Calculated minimum optical phonon frequency and maximum zone-centre phonon frequency without LO shift of crystals of four elements

The table lists the minimum optical phonon frequency and maximum zone-centre phonon frequency without LO shift of 15 crystals of four elements. All values were calculated with MACE-MPA-0+D3(BJ) in MACE 0.3.16.

```
crystal              min. optical phonon at Γ (cm⁻¹)  max. phonon at Γ, no LO shift (cm⁻¹)
BaTi2PbO6 (Pmm2)                              −54.47                                   765
NaLiTa2O6 (Fm-3m)                            −239.40                                   989
MgCdSn2O4 (Pm)                                 69.03                                   564
BaHfAl2O6 (Imm2)                             −185.29                                   763
AlB3P2N2 (Pmm2)                              −170.72                                  1325
Ba3HfTi2O9 (Cmmm)                            −259.20                                   762
LaTaPb2O6 (C2/m)                              −34.68                                   730
Sb3AsTe5S (R3m)                                26.13                                   219
Zn4Si3GeSb8 (P-4)                              38.38                                   333
CdCu2SnO4 (C2/m)                               70.45                                   603
Mo3Te2Se3S (Cm)                                70.38                                   370
NaTiCuN2 (P-4m2)                              109.90                                   507
Mg3Zn2CdS6 (P3m1)                              27.35                                   395
KScTi2O6 (P4/mmm)                            −263.58                                   880
Nb2PbAs2O9 (I4/mmm)                          −251.91                                   887
```

The maximum zone-centre phonon frequency without LO shift ranges from 219 cm⁻¹ for Sb3AsTe5S to 1325 cm⁻¹ for AlB3P2N2. Crystals with a higher maximum zone-centre phonon frequency without LO shift mostly have a lower minimum optical phonon frequency.

One exception is CdCu2SnO4. It has a higher maximum zone-centre phonon frequency without LO shift than Sb3AsTe5S (603 cm⁻¹ against 219 cm⁻¹), but a higher minimum optical phonon frequency (70.45 cm⁻¹ against 26.13 cm⁻¹). AlB3P2N2 and Ba3HfTi2O9 are another exception. AlB3P2N2 has the higher maximum zone-centre phonon frequency without LO shift (1325 cm⁻¹ against 762 cm⁻¹), but its minimum optical phonon frequency is higher: −170.72 cm⁻¹ against −259.20 cm⁻¹. Split the table into the 3 crystals that contain sulfur and the rest. The mean maximum zone-centre phonon frequency without LO shift is 328 cm⁻¹ for the first group and 759 cm⁻¹ for the second. For BaTi2PbO6, the maximum zone-centre phonon frequency without LO shift is 765 cm⁻¹ and the minimum optical phonon frequency is −54.47 cm⁻¹. For Ba3HfTi2O9, they are 762 cm⁻¹ and −259.20 cm⁻¹. So the maximum zone-centre phonon frequency without LO shift matches closely, but the minimum optical phonon frequency clearly differs. The table lists imaginary phonon frequencies as negative numbers. So a negative value shows that the structure is not stable in this form.